The table that follows gathers 8 films that contain oxygen together with their work function and maximum atomic spin moment. The values are not measured but calculated, with PBE as implemented in Quantum ESPRESSO 7.5.

| crystal | crystal structure | film | work function (eV) | max. spin moment of an atom (μB) |
|---|---|---|---|---|
| Sr2FeO4(001) | – | 12 Å, Sr at the surface | 2.47 | 2.678 |
| SrMgFeO4(001) | – | 12 Å, Mg at the surface | 4.66 | 2.449 |
| MnO2(001) | rutile | 7.2 Å | 5.56 | 2.463 |
| VMnO4(100) | – | 10 Å, O at the surface | 6.44 | 3.052 |
| HfVO4(010) | Cmmm | 10.0 Å | 4.97 | 1.012 |
| CrO2(100) | P4_2/mnm | 8.9 Å | 6.09 | 1.785 |
| NiO(001) | – | 8 Å, Ni at the surface | 4.46 | 1.434 |
| MnNiO2(110) | P4/mmm | 4.4 Å | 3.97 | 3.834 |

The maximum atomic spin moment ranges from 1.012 μB for HfVO4(010) to 3.834 μB for MnNiO2(110). The maximum atomic spin moment gives little indication of the work function here. The two do not appear to be related in any clear way. The mean maximum atomic spin moment is 3.116 μB for the 3 crystals that contain manganese and 1.872 μB for all the others.